Crystals of space group P-3m1 that contain oxygen: computed volume per atom, band gap and formation energy

For 12 crystals of space group P-3m1 that contain oxygen, volume per atom, band gap and formation energy were calculated with HSE06 in the unnamed plane-wave code. The table sums up what came out.

| crystal | volume per atom (Å³) | band gap (eV) | formation energy (eV/atom) |
|---|---|---|---|
| Ba3Zr2HfO9 | 14.7 | 4.85 | -3.433 |
| Ba3Zr2PbO9 | 15.0 | 4.57 | -2.847 |
| Ba3SrNb2O9 | 15.6 | 4.55 | -2.991 |
| Ba3Ti2SnO9 | 13.0 | 4.10 | -2.904 |
| Ba3Zr2TiO9 | 14.0 | 4.09 | -3.355 |
| Ba3HfTi2O9 | 13.2 | 3.71 | -3.301 |
| Ba3ZrTi2O9 | 13.2 | 3.64 | -3.290 |
| Ti3AsO2 | 11.7 | 0.00 | -1.701 |
| Ba2SrFe3O9 | 11.9 | 0.00 | -1.992 |
| Ti3SbO2 | 12.6 | 0.00 | -1.563 |
| Ti3NO2 | 9.5 | 0.00 | -2.211 |
| Ti3PO2 | 11.3 | 0.00 | -1.798 |

Crystals that contain barium (8 of them) average 3.69 eV in band gap, compared with 0.00 eV for the remainder. In most cases a larger volume per atom goes along with a larger band gap. Ba3SrNb2O9 and Ba3Zr2HfO9 are a case where it does not hold. Ba3SrNb2O9 has 15.6 Å³ for volume per atom and Ba3Zr2HfO9 has 14.7 Å³, yet the band gap of Ba3SrNb2O9 is smaller, at 4.55 eV against 4.85 eV.